This page collects calculated band gap, electron affinity and ionisation energy for 8 films that contain antimony. The calculations used r2SCAN+rVV10 as implemented in the unnamed plane-wave code. The crystal structures were relaxed beforehand with PBEsol.

| crystal | crystal structure | film | band gap (eV) | electron affinity (eV) | ionisation energy (eV) |
|---|---|---|---|---|---|
| Al3Ga2Sb5(100) | C2 | 19.4 Å | 0.59 | 4.105 | 4.7 |
| GeSnSb2Te5(010) | Cm | 6.1 Å | 0.73 | 3.737 | 4.5 |
| Al2GaSb3(11-20) | P3m1 | 8.7 Å | 0.86 | 4.135 | 5.0 |
| AlGaInSb2P(110) | C222_1 | 17.2 Å | 0.95 | 3.734 | 4.7 |
| Ga5Sb3As2(100) | – | 8 Å, As at the surface | 0.96 | 3.960 | 4.9 |
| Ga5Sb3AsN(100) | – | 8 Å, N at the surface | 0.98 | 3.950 | 4.9 |
| Ga5Sb3AsP(100) | – | 8 Å, P at the surface | 1.02 | 3.980 | 5.0 |
| AlGa4SbAs4(010) | Cm | 4.1 Å | 1.77 | 3.676 | 5.4 |

At the two ends of the band gap range are AlGa4SbAs4(010), with 1.77 eV, and Al3Ga2Sb5(100), with 0.59 eV. The band gap and the ionisation energy tend to rise together: where the band gap is larger, the ionisation energy is usually higher.

The tendency does not hold for Ga5Sb3As2(100) and Al2GaSb3(11-20). With a band gap of 0.96 eV against 0.86 eV, Ga5Sb3As2(100) still has an ionisation energy of 4.9 eV, which is lower than the 5.0 eV of Al2GaSb3(11-20). The 4 crystals that contain arsenic have a mean band gap of 1.18 eV, the others one of 0.78 eV.